# Net spin moments per atom for a set of crystals of three elements

The following table gathers 13 crystals of three elements, together with their net spin moments per atom as calculated at the PBE level in PySCF. Before these calculations, all structures were relaxed with a different method, PBEsol. The mean atomic mass is included for comparison. It follows from the formula rather than from any calculation.

| crystal | net moment per atom (μB) | mean atomic mass (u) |
|---|---|---|
| Fe2PdPt (Pmmm) | 1.653 | 103.30 |
| Na2NiO2 (P-3m1) | 0.252 | 27.33 |
| EuAgBi (P6_3/mmc) | 2.341 | 156.27 |
| PrClO (P4/nmm) | 0.667 | 64.12 |
| LiTbIn (half-Heusler) | 2.380 | 93.56 |
| K2ReCl6 (Fm-3m) | 0.333 | 53.01 |
| LuYFe4 (F-43m) | 1.045 | 81.21 |
| FeSbS3 (R3c) | 0.000 | 54.76 |
| Rb2CrF6 (Fm-3m) | 0.222 | 37.44 |
| DyPtBi (half-Heusler) | 1.681 | 188.85 |
| LaGdPd4 (F-43m) | 1.200 | 120.31 |
| Eu2TeS (P4/mmm) | 3.500 | 115.90 |
| Rb2MnF6 (Fm-3m) | 0.333 | 37.76 |

The net spin moment per atom is largest for Eu2TeS, at 3.500 μB, and smallest for FeSbS3, at 0.000 μB. On the whole, the net spin moment per atom rises along with the mean atomic mass: where the mean atomic mass is higher, the net spin moment per atom is usually larger too. Not every pair follows the trend. Compare DyPtBi and Eu2TeS: the mean atomic mass is 188.85 u for DyPtBi and 115.90 u for Eu2TeS, while the net spin moment per atom is 1.681 μB and 3.500 μB, so here the net spin moment per atom is smaller for the crystal whose mean atomic mass is higher.